For 9 crystals of space group R32, the table gives the Poisson's ratio and elastic constant C44 as calculated with SevenNet-l3i5 in SevenNet.

```
crystal	Poisson's ratio	C44 (GPa)
Al2PbB2O7	0.36	14.04
HgPbO3	0.41	21.38
AlInS3	0.35	22.13
Sc4Se3O3	0.38	33.83
La3AlO6	0.33	43.15
ScInO3	0.33	65.44
ScGaO3	0.32	66.64
Sc3AlO6	0.30	83.87
ScAlO3	0.29	90.81
```

On the whole, the elastic constant C44 is lower where the Poisson's ratio is higher. Not all crystals follow this. HgPbO3 has a higher Poisson's ratio than Al2PbB2O7 (0.41 against 0.36) but a higher elastic constant C44 (21.38 GPa against 14.04 GPa).